# Computed maximum atomic spin moment and substitution energy of selected point defects in crystals that contain tin

7 point defects in crystals that contain tin are listed below with their maximum atomic spin moment and substitution energy. All values were calculated with PBEsol in the unnamed code.

<table>
<tr><th>crystal</th><th>crystal structure</th><th>defect</th><th>max. spin moment of an atom (μB)</th><th>substitution energy (eV)</th></tr>
<tr><td>CuSn</td><td>NiAs type</td><td>Fe-doped, cell of 32 atoms</td><td>1.28</td><td>0.50</td></tr>
<tr><td>Sn</td><td>diamond</td><td>Co-doped, cell of 32 atoms</td><td>0.98</td><td>1.87</td></tr>
<tr><td>AuSn</td><td>NiAs type</td><td>Cr-doped, cell of 32 atoms</td><td>3.23</td><td>1.29</td></tr>
<tr><td>SiGeSn2O8</td><td>P2</td><td>Al-doped, cell of 48 atoms</td><td>0.09</td><td>-1.56</td></tr>
<tr><td>SnO2</td><td>Pbcn</td><td>Cd-doped, cell of 24 atoms</td><td>0.25</td><td>5.57</td></tr>
<tr><td>MgSnO3</td><td>R-3</td><td>Cu-doped, cell of 40 atoms</td><td>0.63</td><td>5.37</td></tr>
<tr><td>Ge2SnO6</td><td>C2/c</td><td>Bi-doped, cell of 36 atoms</td><td>0.16</td><td>2.43</td></tr>
</table>

No trend links the substitution energy to the maximum atomic spin moment among the listed crystals. For Cd-doped SnO2 the substitution energy is 5.57 eV, the highest substitution energy listed. For Al-doped SiGeSn2O8 it is -1.56 eV, the lowest substitution energy listed. Defects are neutral. Energies refer to atoms exchanged with the pure elements.